**Worked example: substitution energy and distance to the site's neighbours of sulfur-doped crystals**

The substitution energy and distance to the site's neighbours of 14 sulfur-doped crystals were calculated with PBE in VASP, and the results are collected in the following table.

| crystal | crystal structure | defect | substitution energy (eV) | mean distance to neighbours (Å) |
|---|---|---|---|---|
| PdTeSe | P3m1 | S-doped, cell of 27 atoms | 0.254 | 2.501 |
| Ti3CN2 | P-3m1 | S-doped, cell of 24 atoms | 2.466 | 2.348 |
| AlP | Imm2 | S-doped, +0.8% biaxial strain in the (110) plane, cell of 32 atoms | 0.393 | 2.470 |
| Zn3BN3 | P4/mmm | S-doped, cell of 28 atoms | −0.328 | 2.387 |
| Ga3SbAs2 | P3m1 | S-doped, cell of 36 atoms | −0.568 | 2.524 |
| Al4AsP3 | R3m | S-doped, cell of 32 atoms | 0.355 | 2.462 |
| Mg2Zn3O5 | R3m | S-doped, cell of 30 atoms | 2.214 | 2.295 |
| Zn3Sn2PbP6 | P-4m2 | S-doped, cell of 24 atoms | −0.161 | 2.560 |
| TaW2N3 | P-6m2 | S-doped, cell of 24 atoms | 1.615 | 2.365 |
| Mg2PCl | R3m | S-doped, cell of 28 atoms | 0.141 | 2.498 |
| InN | wurtzite | S-doped, cell of 36 atoms | −0.592 | 2.529 |
| Ga3SbP2 | P3m1 | S-doped, cell of 36 atoms | 0.219 | 2.547 |
| Zr4C3N | R-3m | S-doped, cell of 32 atoms | 1.396 | 2.512 |
| NiMoP | P-62m | S-doped, cell of 27 atoms | 1.517 | 2.238 |

The substitution energy ranges from −0.592 eV for S-doped InN up to 2.466 eV for S-doped Ti3CN2. Broadly speaking, the crystals with a higher substitution energy are those with a smaller distance to the site's neighbours, though the link is a tendency rather than a rule. A case that runs against it is S-doped Zr4C3N, whose substitution energy of 1.396 eV exceeds the −0.328 eV of S-doped Zn3BN3, while its distance to the site's neighbours of 2.512 Å is larger than the value for S-doped Zn3BN3, 2.387 Å. All defects considered here are neutral, and their energies are given for atoms exchanged with the pure elements.